Calculated surface energy relative to the bulk and H2, electron affinity and band gap for films with (11-20) faces

Calculated surface energy relative to the bulk and H2, electron affinity and band gap of 16 films with (11-20) faces are collected in the table. All values were obtained with PBE in VASP 6.6.1.

```
crystal          crystal structure              film  surface energy against bulk and H2 (J/m²)  electron affinity (eV)  band gap (eV)
Ge(11-20)                      R-3  12.5 Å, H-capped                                       0.44                     4.1           0.25
Ge2Sn(11-20)                 P-3m1   6.4 Å, H-capped                                       0.35                     3.8           0.91
Ge3Sn(11-20)                  P3m1   8.4 Å, H-capped                                       0.31                     3.7           0.98
GeSn(11-20)                   R-3m   6.6 Å, H-capped                                       0.29                     4.0           0.74
SiGe3(11-20)                  P3m1  12.0 Å, H-capped                                       0.28                     3.6           0.89
SiGe5(11-20)                  P3m1   8.1 Å, H-capped                                       0.27                     3.5           1.03
SiGe3Sn2(11-20)               P3m1   8.5 Å, H-capped                                       0.27                     3.8           0.78
SiGe2Sn(11-20)                 R3m   4.2 Å, H-capped                                       0.24                     3.2           1.78
SiGe(11-20)               wurtzite   9.9 Å, H-capped                                       0.23                     3.3           1.37
Si2GeSn(11-20)                P3m1   4.1 Å, H-capped                                       0.19                     2.8           2.71
Si3Ge(11-20)                   R3m   3.9 Å, H-capped                                       0.16                     3.0           2.13
Si3Ge2Sn(11-20)               P3m1   4.1 Å, H-capped                                       0.16                     3.0           2.02
Si2Sn(11-20)                  P3m1   4.1 Å, H-capped                                       0.16                     3.1           2.01
SiGeSn2(11-20)                P3m1   6.4 Å, H-capped                                       0.16                     3.5           1.54
Si4GeSn(11-20)                P3m1   6.1 Å, H-capped                                       0.13                     3.4           1.46
SiC(11-20)                wurtzite   4.6 Å, H-capped                                      -0.04                     1.8           3.69
```

Ge(11-20) has the highest surface energy relative to the bulk and H2 in the table, and SiC(11-20) has the lowest surface energy relative to the bulk and H2. Where the surface energy relative to the bulk and H2 is higher, the band gap is usually smaller.

Compared with Si4GeSn(11-20), Si2GeSn(11-20) has a higher surface energy relative to the bulk and H2 (0.19 J/m² against 0.13 J/m²) but a larger band gap (2.71 eV against 1.46 eV), contrary to the trend. Averaged over the 12 crystals that contain silicon, the surface energy relative to the bulk and H2 is 0.18 J/m², against 0.35 J/m² for the other crystals.